### Volume per atom and density of elemental crystals

Calculated values of volume per atom and density for 10 elemental crystals are collected in the table. The calculations used PET-OMAD-S in UPET.

```json
[
  {"crystal": "Pd (P6_3/mmc)", "volume per atom (Å³)": 14.57, "density (g/cm³)": 12.1},
  {"crystal": "Pt (Cmcm)", "volume per atom (Å³)": 15.11, "density (g/cm³)": 21.4},
  {"crystal": "Au (R-3m)", "volume per atom (Å³)": 16.95, "density (g/cm³)": 19.3},
  {"crystal": "Au (bcc)", "volume per atom (Å³)": 16.98, "density (g/cm³)": 19.3},
  {"crystal": "As (R-3m)", "volume per atom (Å³)": 20.72, "density (g/cm³)": 6.0},
  {"crystal": "Hf (fcc)", "volume per atom (Å³)": 21.64, "density (g/cm³)": 13.7},
  {"crystal": "Lu (bcc)", "volume per atom (Å³)": 27.37, "density (g/cm³)": 10.6},
  {"crystal": "Na (bcc)", "volume per atom (Å³)": 36.24, "density (g/cm³)": 1.1},
  {"crystal": "Na (C2/m)", "volume per atom (Å³)": 36.44, "density (g/cm³)": 1.0},
  {"crystal": "Sr (C2/m)", "volume per atom (Å³)": 52.07, "density (g/cm³)": 2.8}
]
```

A tendency is clear: where the volume per atom is larger, the density is mostly lower. Compare Au (bcc) with Pd: Au (bcc) has the larger volume per atom, 16.98 Å³ against 14.57 Å³, and still its density (19.3 g/cm³) is higher than that of Pd (12.1 g/cm³). Why is Au (bcc) denser than Pd despite its larger volume per atom? Its mean atomic mass is 197 u, against 106 u for Pd, and since density is mean atomic mass over volume per atom, this difference in mass is the reason. Sr shows the largest volume per atom here (52.07 Å³), Pd the smallest (14.57 Å³).